**Comparing maximum atomic spin moments across crystals of space group Pnma**

Below are 18 crystals of space group Pnma. Their maximum atomic spin moments come from calculations with r2SCAN, run in VASP. The crystal structures were relaxed beforehand with PBE+U, a different method from the one used for these values. One column needs no calculation at all. The mean atomic mass comes straight from the chemical formula.

\begin{tabular}{lrr}
\hline
crystal & mean atomic mass (u) & max. spin moment of an atom (μB) \\
\hline
Mn2BO3F & 26.81 & 4.6 \\
MnSnBO4 & 35.49 & 3.8 \\
NaMn2O4 & 28.12 & 3.7 \\
FeAgF3 & 44.14 & 3.7 \\
CrCdGeO4 & 43.00 & 3.6 \\
CrAsO4 & 31.82 & 2.9 \\
SrScCrO4 & 35.51 & 2.7 \\
SrCoSiO4 & 34.09 & 2.7 \\
CrCdO3 & 42.48 & 2.0 \\
KNiSnO4 & 40.07 & 1.9 \\
Ba2CrO4 & 55.81 & 1.8 \\
NiAgPO4 & 37.36 & 1.7 \\
SrNiGeO4 & 40.42 & 1.7 \\
YNiO3 & 39.12 & 1.0 \\
LuCoO3 & 56.38 & 0.0 \\
KVPbO4 & 51.61 & 0.0 \\
GaCdCoO4 & 43.58 & 0.0 \\
MgVTlO4 & 49.09 & 0.0 \\
\hline
\end{tabular}

Compare CrCdGeO4 with GaCdCoO4. With a mean atomic mass of 43.00 u and 43.58 u, the two are close. With a maximum atomic spin moment of 3.6 μB and 0.0 μB, they are not. On the whole, a higher mean atomic mass goes with a smaller maximum atomic spin moment in this table. A few crystals may not follow this.

Not every pair fits. Compare FeAgF3 (mean atomic mass 44.14 u, maximum atomic spin moment 3.7 μB) with NiAgPO4 (mean atomic mass 37.36 u, maximum atomic spin moment 1.7 μB). The mean atomic mass is higher for FeAgF3, and yet the maximum atomic spin moment is larger. For the maximum atomic spin moment, a mean of 4.0 μB holds for the 3 crystals that contain manganese, and a mean of 1.7 μB for the others.